### Crystals that contain zinc: net spin moment per atom, formation energy and band gap

For 7 crystals that contain zinc, the net spin moment per atom, formation energy and band gap were calculated with rVV10, using the unnamed code. The results are collected in the table that follows.

```json
[
  {"crystal": "ZnCuSn2O4 (P4/nmm)", "net moment per atom (μB)": 0.02, "formation energy (eV/atom)": -1.141, "band gap (eV)": 0.0},
  {"crystal": "TiZnSnTe4 (R3m)", "net moment per atom (μB)": 0.04, "formation energy (eV/atom)": -0.361, "band gap (eV)": 0.0},
  {"crystal": "ZnFe2Pd (P4/mmm)", "net moment per atom (μB)": 0.00, "formation energy (eV/atom)": 0.188, "band gap (eV)": 0.0},
  {"crystal": "ZnFeO2 (P4mm)", "net moment per atom (μB)": 0.78, "formation energy (eV/atom)": -1.000, "band gap (eV)": 0.0},
  {"crystal": "ZnCoS2 (P-4m2)", "net moment per atom (μB)": 0.00, "formation energy (eV/atom)": -0.369, "band gap (eV)": 0.4},
  {"crystal": "MnZnBr2Cl2 (C2/m)", "net moment per atom (μB)": 0.83, "formation energy (eV/atom)": -1.130, "band gap (eV)": 1.4},
  {"crystal": "MnZnCl4 (C2/m)", "net moment per atom (μB)": 0.83, "formation energy (eV/atom)": -1.249, "band gap (eV)": 1.6}
]
```

Broadly speaking, net spin moment per atom and formation energy move in opposite directions in this table. The trend fails for ZnFeO2 against ZnCuSn2O4: ZnFeO2 leads in net spin moment per atom (0.78 μB against 0.02 μB), but its formation energy is higher (−1.000 eV/atom against −1.141 eV/atom).